The table below lists the mean nearest-neighbour distance, transverse speed of sound and elastic constant C44 of 14 crystals that contain germanium. All values were calculated with PET-OMat-S in UPET 0.3.1.

```
crystal,structure,mean nearest-neighbour distance (Å),transverse speed of sound (km/s),C44 (GPa)
Si4Ge5Sn,I-4,2.45,3.308,56.9
NaGe5,P-42_1m,2.57,2.368,21.8
MgCu2GeTe4,I-4,2.63,1.881,25.1
Ge5SnN8,I-4,1.87,3.767,116.2
Ti3Pd3Si2Ge,P-62m,2.53,2.916,85.4
Si3Ge3SnC,R3m,2.19,3.199,38.9
GeSe,rock salt,2.84,2.395,18.4
ZrHfGe2O8,P422,1.87,3.268,53.2
KGeI3,cubic perovskite,3.22,1.652,8.2
Nb4GeC3,P6_3/mmc,2.29,4.214,161.8
GeSn2Te2Se,P3m1,2.94,1.646,19.1
IrRu3Ge4,R3,2.46,2.208,44.9
ZrNbSiGe,R3m,2.62,2.707,93.7
CoCu2GeTe4,I-42m,2.55,1.520,18.2
```

As a rough rule in this set, the higher the transverse speed of sound, the smaller the mean nearest-neighbour distance, with some pairs breaking the pattern. There are exceptions, GeSe among them. Its transverse speed of sound (2.395 km/s) is higher than that of CoCu2GeTe4 (1.520 km/s), while its mean nearest-neighbour distance (2.84 Å) is larger than that of CoCu2GeTe4 (2.55 Å). There is also an exception in ZrNbSiGe relative to IrRu3Ge4. Its transverse speed of sound of 2.707 km/s is higher than the 2.208 km/s of IrRu3Ge4, but its mean nearest-neighbour distance of 2.62 Å is larger than IrRu3Ge4's 2.46 Å. A similar transverse speed of sound does not guarantee a similar mean nearest-neighbour distance. Compare Si4Ge5Sn (3.308 km/s, 2.45 Å) with ZrHfGe2O8 (3.268 km/s, 1.87 Å).